**Table of change in volume per atom and distance to the site's neighbours for point defects in crystals that contain copper**

For 14 point defects in crystals that contain copper, the change in volume per atom and distance to the site's neighbours were calculated with PBEsol using the unnamed plane-wave code and are given below.

```
crystal        crystal structure                      defect  change in volume (%)  mean distance to neighbours (Å)
SrCuO2                    P4/mmm                      25% Al                  0.54                            1.840
Ni2Cu2N                   P4/mmm                    8.33% Al                  0.56                            1.976
BaCuN                       C2/c   P-doped, cell of 36 atoms                  3.33                            2.119
CuAgBr2                    P-4m2   S-doped, cell of 32 atoms                 −1.78                            2.259
CuBS2                      I-42d                      10% Zn                  0.48                            2.294
CuInS2                     I-42d                      10% Pt                  0.70                            2.351
Cu2ZnSnSe4                   I-4   W-doped, cell of 40 atoms                 −1.02                            2.418
In2Cu2SeS3                    C2  Ag-doped, cell of 32 atoms                  1.68                            2.506
Cu3Pt                 Cu3Au type  Ni-doped, cell of 32 atoms                 −1.17                            2.537
Cu3N                   ReO3 type  Cd-doped, cell of 32 atoms                  0.24                            2.632
Cu2HgSiTe4                 I-42m  Ga-doped, cell of 40 atoms                 −0.15                            2.723
AlCu                        C2/m  Hg-doped, cell of 30 atoms                  1.35                            2.785
In2CuAgTe2Se2                 C2  Bi-doped, cell of 32 atoms                  0.29                            2.790
Al3Cu                     P4/mmm  Sn-doped, cell of 32 atoms                  1.96                            2.935
```

With 2.935 Å, the distance to the site's neighbours of Sn-doped Al3Cu is the largest in the table. That of SrCuO2 with 25% Al, 1.840 Å, is the smallest. In the present data, the distance to the site's neighbours and the change in volume per atom are not related in any evident way.